# Calculation results for crystals that contain mercury, minimum direct gaps

This table holds calculated minimum direct gaps for 8 crystals that contain mercury. The method was B3LYP, run in VASP. The crystal structures were relaxed beforehand with LDA. The column of mean atomic mass is not output of the calculations. It is taken from the formula.

| crystal | structure | mean atomic mass (u) | minimum direct gap (eV) |
|---|---|---|---|
| Mg2CdHg2S5 | I-4m2 | 72.25 | 2.32 |
| ZnHgS2 | R3m | 82.52 | 1.86 |
| Mg3Cd4HgSe8 | Pm | 84.68 | 2.25 |
| Mg2CdHg2Se5 | I-4m2 | 95.71 | 1.71 |
| ZnHgSe2 | R3m | 105.98 | 1.14 |
| HgCdSe2 | P-4m2 | 117.74 | 1.02 |
| Mg2CdHg2Te5 | I-4m2 | 120.02 | 1.64 |
| Cd2Hg2Te2SeS | Pmm2 | 124.03 | 0.95 |

Where the mean atomic mass is higher, the minimum direct gap is mostly smaller. Mg3Cd4HgSe8 and ZnHgS2 break the tendency. With 84.68 u, the mean atomic mass of Mg3Cd4HgSe8 is higher than the 82.52 u of ZnHgS2. Its minimum direct gap, 2.25 eV, is larger than the 1.86 eV of ZnHgS2. For Mg2CdHg2S5, the minimum direct gap is 2.32 eV. No other crystal here reaches that. At the other end stands Cd2Hg2Te2SeS, with 0.95 eV. Averaged over the 4 crystals that contain magnesium, the minimum direct gap is 1.98 eV. Averaged over the others, it is 1.24 eV. Consider Mg2CdHg2S5 2.32 eV, Mg2CdHg2Se5 1.71 eV, Mg2CdHg2Te5 1.64 eV. Only one element changes, moving down a group. Each step lowers the minimum direct gap.

Calculations of this kind do not show whether all these crystals can be made. Some exist only on paper.